For 10 crystals that contain sodium, the density, mean nearest-neighbour distance and band gap were calculated with optB88-vdW in CP2K. The values are collected in the following table. The mean atomic mass in the table is not a calculated result but follows directly from the chemical formula.

```
crystal    structure  density (g/cm³)  mean nearest-neighbour distance (Å)  band gap (eV)  mean atomic mass (u)
NaIO4         I4_1/a            4.090                                 1.97          1.363                 35.65
NaLiMg2F6       Amm2            2.967                                 2.04          6.834                 19.25
K3NaTe2O8      P-3m1            3.516                                 2.07          2.343                 37.39
Na3PS4         I-43m            2.235                                 2.37          2.077                 28.52
Na6TeC         P-6m2            2.274                                 2.72          0.000                 34.69
Na2Pt       P6_3/mmc            6.357                                 2.90          0.000                 80.35
Na6GeTe        P-6m2            2.397                                 2.98          0.000                 42.27
Na3Sb       P6_3/mmc            2.684                                 3.13          0.484                 47.68
NaPb       CsCl type            6.606                                 3.35          0.000                115.09
NaBi          P4/mmm            6.470                                 3.47          0.000                115.98
```

- Although the mean nearest-neighbour distance of NaLiMg2F6 (2.04 Å) is close to that of K3NaTe2O8 (2.07 Å), their band gap differs clearly: 6.834 eV against 2.343 eV.
- For most pairs of crystals, the one with the larger mean nearest-neighbour distance has the smaller band gap.
- The trend does not hold for Na3Sb and Na6TeC. Although the mean nearest-neighbour distance of Na3Sb is larger, at 3.13 Å compared with 2.72 Å, its band gap is larger: 0.484 eV against 0.000 eV.